For each of 15 films with (100) faces, the table gives the electron affinity, ionisation energy and band gap as calculated with HSE06@PBE in GPAW. The geometries were taken from an earlier relaxation with LDA.

| crystal | crystal structure | film | electron affinity (eV) | ionisation energy (eV) | band gap (eV) |
|---|---|---|---|---|---|
| GeO2(100) | rutile | 11.0 Å | 5.775 | 9.813 | 4.0 |
| SnO2(100) | I4_1/amd | 4.0 Å | 5.124 | 8.690 | 3.6 |
| HfSnO4(100) | Cmmm | 10.1 Å | 5.535 | 8.449 | 2.9 |
| Ga2O3(100) | C2/m | 5.9 Å | 4.174 | 8.328 | 4.2 |
| Li2LuCl5(100) | I4/m | 12.1 Å | 3.294 | 8.287 | 5.0 |
| TaAlO4(100) | I-4m2 | 7.6 Å | 3.112 | 8.164 | 5.1 |
| Al2O3(100) | C2/m | 22.7 Å | 1.804 | 8.065 | 6.3 |
| SiGeN2O(100) | P2_1 | 9.5 Å | 3.120 | 7.701 | 4.6 |
| PbClF(100) | P4/nmm | 4.0 Å | 2.789 | 7.629 | 4.8 |
| TaNbO5(100) | Pmn2_1 | 9.5 Å | 3.208 | 7.284 | 4.1 |
| Li2HfO3(100) | C2/m | 9.3 Å | 1.066 | 7.194 | 6.1 |
| Al3AsP2(100) | Imm2 | 3.9 Å | 3.394 | 6.392 | 3.0 |
| NaAg2SbS4(100) | I-42m | 6.1 Å | 3.523 | 5.958 | 2.4 |
| ZrHfO4(100) | Pmmn | 5.3 Å | 1.423 | 5.681 | 4.3 |
| In3AsP2(100) | Imm2 | 6.3 Å | 4.388 | 5.449 | 1.1 |

Of the crystals listed, Al2O3(100) has the largest band gap (6.3 eV) and In3AsP2(100) the smallest band gap (1.1 eV). Crystals with a larger electron affinity tend to have a smaller band gap.

GeO2(100) is an exception: its electron affinity is larger than that of NaAg2SbS4(100) (5.775 eV against 3.523 eV), yet its band gap is larger (4.0 eV against 2.4 eV). For the 10 crystals that contain oxygen, the band gap averages 4.5 eV. The remaining entries average 3.3 eV.